This exercise uses 15 crystals that contain carbon. Their formation energy, mean nearest-neighbour distance and density come from calculations with LDA in GPAW.

```
crystal      structure  formation energy (eV/atom)  mean nearest-neighbour distance (Å)  density (g/cm³)
Ge5PbC2           P3m1                      1.1758                               2.1923             6.30
SnC             P6_3mc                      0.7588                               2.1554             7.03
Ge3C2               Cm                      0.6046                               1.9078             5.98
Fe6RuOsC8           R3                      0.4561                               1.8747             8.74
Ge7C                R3                      0.3554                               2.1690             6.07
Zr2Si4Ge3C3       P3m1                      0.1118                               2.0943             4.81
CaC2              C2/c                      0.0929                               1.6725             2.37
NaC12           P6/mmm                      0.0013                               1.5140             2.33
B4C               R-3m                     -0.0311                               1.6005             2.57
CeB3C3             R3m                     -0.0822                               1.6577             5.37
TaNbC2             P-6                     -0.1214                               2.1346            10.62
Si7GeC8          F-43m                     -0.1712                               1.8816             3.65
TaMoC2           P-6m2                     -0.2587                               2.1841            11.92
Y6GaPbBC          P4mm                     -0.4919                               2.5899             6.12
YRh3C            Pm-3m                     -0.5181                               2.2188             9.88
```

- The formation energy ranges from -0.5181 eV/atom for YRh3C to 1.1758 eV/atom for Ge5PbC2.
- In this table, knowing the formation energy does not tell us much about the mean nearest-neighbour distance.
- Now group the crystals. Those that contain germanium number 5. Their formation energy averages 0.4153 eV/atom, against -0.0194 eV/atom for the others.

Keep in mind that volumes from LDA are usually slightly smaller than measured ones. The densities are therefore slightly too high.